Calculated transverse speed of sound, estimated Vickers hardness and density for crystals of three elements

Here we look at 8 crystals of three elements. Their transverse speed of sound, estimated Vickers hardness and density were calculated with PBEsol, using the unnamed plane-wave code, and are given in the table.

```json
[
  {"crystal": "In5Sb3As2", "structure": "Imm2", "transverse speed of sound (km/s)": 1.996, "estimated Vickers hardness (GPa)": 3.4, "density (g/cm³)": 5.7},
  {"crystal": "Ga3In2Sb5", "structure": "R3m", "transverse speed of sound (km/s)": 2.099, "estimated Vickers hardness (GPa)": 3.7, "density (g/cm³)": 5.6},
  {"crystal": "Ga5In3Sb8", "structure": "I-4m2", "transverse speed of sound (km/s)": 2.071, "estimated Vickers hardness (GPa)": 3.6, "density (g/cm³)": 5.6},
  {"crystal": "AlGa4Sb5", "structure": "I-4m2", "transverse speed of sound (km/s)": 2.415, "estimated Vickers hardness (GPa)": 4.7, "density (g/cm³)": 5.3},
  {"crystal": "AlGa2N3", "structure": "Cmc2_1", "transverse speed of sound (km/s)": 4.607, "estimated Vickers hardness (GPa)": 16.7, "density (g/cm³)": 5.2},
  {"crystal": "Ga2AsP", "structure": "P3m1", "transverse speed of sound (km/s)": 3.173, "estimated Vickers hardness (GPa)": 7.3, "density (g/cm³)": 4.8},
  {"crystal": "Al5SbAs4", "structure": "Imm2", "transverse speed of sound (km/s)": 3.099, "estimated Vickers hardness (GPa)": 5.6, "density (g/cm³)": 3.8},
  {"crystal": "B6PN5", "structure": "Cm", "transverse speed of sound (km/s)": 9.327, "estimated Vickers hardness (GPa)": 44.5, "density (g/cm³)": 3.4}
]
```

Of all the crystals in the table, B6PN5 has the highest transverse speed of sound (9.327 km/s) and In5Sb3As2 the lowest (1.996 km/s). Here the transverse speed of sound and the estimated Vickers hardness put the crystals in the same order, without a single exception. We split the table into the 5 crystals that contain antimony and the others. The mean transverse speed of sound is 2.336 km/s for the first group and 5.702 km/s for the second.